# Table of band gap and effective electron mass for crystals that contain zirconium

Calculated values of band gap and effective electron mass are given for 9 crystals that contain zirconium. All calculations were carried out in VASP at the rSCAN level. These calculations start from structures relaxed with a different method, PBE.

```
crystal    structure  band gap (eV)  electron mass (mₑ)
ZrTiSn2O6       Amm2           1.85               0.333
Ca2ZrPbO6     P4/mmm           2.29               0.317
ZrHf2TiO8       Pmm2           2.66               1.419
SrCaZr2O6     P4/mmm           3.82               0.528
ZrTiS4         P-4m2           0.49               0.194
Sr2ZrPbO6     P4/mmm           1.98               0.307
ZrTi3O8        P-4m2           2.41               0.741
ZrHf2SnO8       Pmm2           2.91               0.474
ZrHf3O8        P-4m2           4.65               0.766
```

The band gaps range from 0.49 eV for ZrTiS4 to 4.65 eV for ZrHf3O8. In general, the band gap is larger where the effective electron mass is larger.

This does not hold for ZrHf2TiO8 compared with SrCaZr2O6. With a larger effective electron mass, 1.419 mₑ versus 0.528 mₑ, ZrHf2TiO8 nonetheless has a smaller band gap, 2.66 eV versus 3.82 eV. The mean band gap is 1.85 eV among the 4 crystals that contain titanium and 3.13 eV among those that do not.